Crystals of space group R3m: density and mean nearest-neighbour distance

Calculations with rev-vdW-DF2 in CP2K 2026.2 gave the density and mean nearest-neighbour distance listed here. The table holds 6 crystals of space group R3m. Mean atomic mass comes from the formula alone. No calculation is needed.

```
crystal    mean atomic mass (u)  density (g/cm³)  mean nearest-neighbour distance (Å)
V2CoNiSi8                  37.0              4.4                               2.3563
Ga5As3P2                   63.5              4.7                               2.4271
GeSnS2                     63.9              4.6                               2.7135
HgZnTe2                   130.3              6.5                               2.7355
GeSnSe2                    87.3              5.6                               2.8268
GeSnTe2                   111.6              6.0                               2.9991
```

Sort the crystals by mean nearest-neighbour distance. The mean atomic mass then mostly rises along the list. So a larger mean nearest-neighbour distance tends to go with a higher mean atomic mass. GeSnSe2 and HgZnTe2 are one exception. The mean nearest-neighbour distance of GeSnSe2 is larger (2.8268 Å against 2.7355 Å). But its mean atomic mass is lower (87.3 u against 130.3 u). GeSnTe2 has the largest mean nearest-neighbour distance, at 2.9991 Å. V2CoNiSi8 has the smallest, at 2.3563 Å.